Crystals that contain thallium: density of states near the Fermi level, Fermi velocity, volume per atom and density

This table summarizes density of states near the Fermi level, Fermi velocity, volume per atom and density of 6 crystals that contain thallium, as computed at the r2SCAN level with VASP.

| crystal | structure | DOS within 0.2 eV of the Fermi level (states/eV per atom) | mean Fermi velocity (×10⁵ m/s) | volume per atom (Å³) | density (g/cm³) |
|---|---|---|---|---|---|
| TlAuSe2 | I-4m2 | 0.732 | 4.0 | 25.9 | 8.97 |
| TlBi | CsCl type | 0.562 | 11.4 | 30.9 | 11.10 |
| TlAgTe2 | I-4m2 | 0.362 | 8.5 | 30.0 | 7.86 |
| Li2TlAg | Heusler | 0.295 | 11.3 | 17.5 | 7.73 |
| TlAgSe2 | I-4m2 | 0.621 | 5.1 | 25.3 | 7.73 |
| TlAgS2 | I-4m2 | 0.748 | 4.1 | 22.4 | 6.98 |

Where the Fermi velocity is higher, the density of states near the Fermi level is usually lower. This does not hold for TlBi and TlAgTe2: TlBi has the higher Fermi velocity (11.4 ×10⁵ m/s against 8.5 ×10⁵ m/s), but its density of states near the Fermi level is higher (0.562 states/eV per atom against 0.362 states/eV per atom).

Down the group in the series TlAgS2 0.748 states/eV per atom, TlAgSe2 0.621 states/eV per atom, TlAgTe2 0.362 states/eV per atom, density of states near the Fermi level falls at each step. We find the lowest density of states near the Fermi level for Li2TlAg, 0.295 states/eV per atom, and the highest for TlAgS2, 0.748 states/eV per atom.